Each row is one of 7 crystals of space group P6_3/mcm, with its elastic constant C11 and Debye temperature as calculated with PET-OMAD-S in UPET 0.3.1.

\begin{tabular}{lrr}
\hline
crystal & C11 (GPa) & elastic Debye temperature (K) \\
\hline
Ti2Nb3Si3 & 271.0 & 408 \\
Ca5Bi3 & 80.1 & 219 \\
Sr6GaP5 & 66.8 & 274 \\
Hf3Ti2Si3 & 256.4 & 379 \\
Hf3Nb2Al3 & 192.9 & 299 \\
Zr3Nb2Al3 & 177.1 & 343 \\
Sr6GaAs5 & 58.4 & 225 \\
\hline
\end{tabular}

On the whole, elastic constant C11 and Debye temperature go up together, in the sense that crystals whose elastic constant C11 is higher mostly have a higher Debye temperature. One exception is Ca5Bi3 against Sr6GaP5: Ca5Bi3 has the higher elastic constant C11 (80.1 GPa against 66.8 GPa), yet its Debye temperature is lower, 219 K against 274 K.

Split the table into the 3 crystals that contain niobium and the others, and the mean elastic constant C11 is 213.7 GPa for the first group and 115.4 GPa for the second. Of all the crystals here, Ti2Nb3Si3 gives the highest elastic constant C11, 271.0 GPa, and Sr6GaAs5 the lowest elastic constant C11, 58.4 GPa.